# Minimum direct gap and ionisation energy for a set of films that contain phosphorus

Calculated values of the minimum direct gap and ionisation energy follow for 11 films that contain phosphorus. The method is HSE06@PBE, and the program is GPAW. The structures used here are those relaxed with PBE.

```
crystal          crystal structure    film  minimum direct gap (eV)  ionisation energy (eV)
Al5P4N(100)                   Imm2   7.5 Å                      2.3                    6.15
AlInAsP(11-20)                 R3m   4.1 Å                      2.7                    5.99
AlGaInP3(010)                 Imm2   4.0 Å                      2.5                    5.98
Al3InP4(11-20)                P3m1   9.9 Å                      2.4                    5.95
GaInP2(100)                 Pmn2_1   6.1 Å                      2.2                    5.95
AlGa3AsP3(010)                  Cm   5.9 Å                      1.3                    5.82
Ga5AsP4(100)                  Imm2   7.9 Å                      1.9                    5.71
Al5GaAs4P2(010)                 Cm  18.0 Å                      2.2                    5.70
In5AsP4(100)                  Imm2   6.4 Å                      1.4                    5.54
GaInAsP(11-20)                 R3m  10.4 Å                      1.6                    5.44
Li3P(11-20)               P6_3/mmc   4.2 Å                      1.4                    3.55
```

The minimum direct gap and the ionisation energy tend to rise together. Compare GaInAsP(11-20) with AlGa3AsP3(010): the minimum direct gap is 1.6 eV and 1.3 eV, so GaInAsP(11-20) has the larger minimum direct gap. The ionisation energy of GaInAsP(11-20) (5.44 eV) is nevertheless lower than that of AlGa3AsP3(010) (5.82 eV). AlGaInP3(010) and Al5P4N(100) deviate too: the larger minimum direct gap belongs to AlGaInP3(010) (2.5 eV, against 2.3 eV for Al5P4N(100)), but so does the lower ionisation energy (5.98 eV, against 6.15 eV). Highest value of ionisation energy: Al5P4N(100), 6.15 eV. Lowest value: Li3P(11-20), 3.55 eV.